**Computed mean nearest-neighbour distance, net spin moment per atom and layer spacing of sheets that contain selenium**

The table lists the mean nearest-neighbour distance, net spin moment per atom and layer spacing of 10 sheets that contain selenium, which we calculate with PBE+D3(BJ) in GPAW.

```
crystal                             form  mean nearest-neighbour distance (Å)  net moment per atom (μB)  layer spacing (Å)
Cr2SeS2               parallel, S over S                                2.248                     0.891              9.943
VTeSe      turned 180°, Se over a hollow                                2.552                     0.296              6.293
YMoSe3                          2 layers                                2.548                     0.249              9.521
ZrHfVSe6                        2 layers                                2.681                     0.207             13.273
HfVSe4                          2 layers                                2.553                     0.189              5.984
VAlTe2Se2                       2 layers                                2.551                     0.142              6.342
VSe2                            3 layers                                2.473                     0.142              5.997
VPt2Se6                         2 layers                                2.478                     0.111              5.389
VAlSe2S2                        2 layers                                2.380                     0.055              5.831
VAlSe4                          2 layers                                2.464                     0.027              5.917
```

The largest value of the net spin moment per atom belongs to Cr2SeS2 (0.891 μB) and the smallest to VAlSe4 (0.027 μB). The table shows a tendency for the layer spacing to increase with the net spin moment per atom. A comparison of VTeSe and ZrHfVSe6 runs against this tendency. VTeSe has the larger net spin moment per atom of the two (0.296 μB against 0.207 μB), while its layer spacing (6.293 Å) is smaller than that of ZrHfVSe6 (13.273 Å). For the 3 crystals that contain aluminium, the mean net spin moment per atom is 0.075 μB, compared with 0.298 μB for the rest.